The table below lists maximum gap near the Fermi level, distance to the site's neighbours and maximum atomic spin moment for 8 point defects in crystals that contain fluorine, all calculated with r2SCAN in VASP.

```
crystal   crystal structure                      defect  max. gap near the Fermi level (eV)  mean distance to neighbours (Å)  max. spin moment of an atom (μB)
CaClF                P4/nmm  Cs-doped, cell of 24 atoms                                 6.3                            2.838                             0.234
BeF2                 P3_121                     16.7% O                                 5.6                            1.606                             0.748
SrClF                P4/nmm  Se-doped, cell of 24 atoms                                 4.2                            3.310                             0.505
Cs2NaYF6              Fm-3m                     8.33% S                                 4.0                            2.683                             0.525
BaBrF                P4/nmm  Se-doped, cell of 24 atoms                                 3.6                            3.400                             0.504
YF3               ReO3 type  Mn-doped, cell of 32 atoms                                 2.8                            1.998                             3.820
CrF3                   R-3c  Fe-doped, cell of 32 atoms                                 1.1                            1.924                             4.288
NaCoF4                 Cmmm                       25% O                                 1.1                            1.612                             2.053
```

In most cases the crystal with the larger maximum atomic spin moment has the smaller maximum gap near the Fermi level. BeF2 with 16.7% O and Se-doped BaBrF don't fit this. The maximum atomic spin moment of BeF2 with 16.7% O is larger (0.748 μB vs. 0.504 μB), but its maximum gap near the Fermi level of 5.6 eV is larger than the 3.6 eV of Se-doped BaBrF.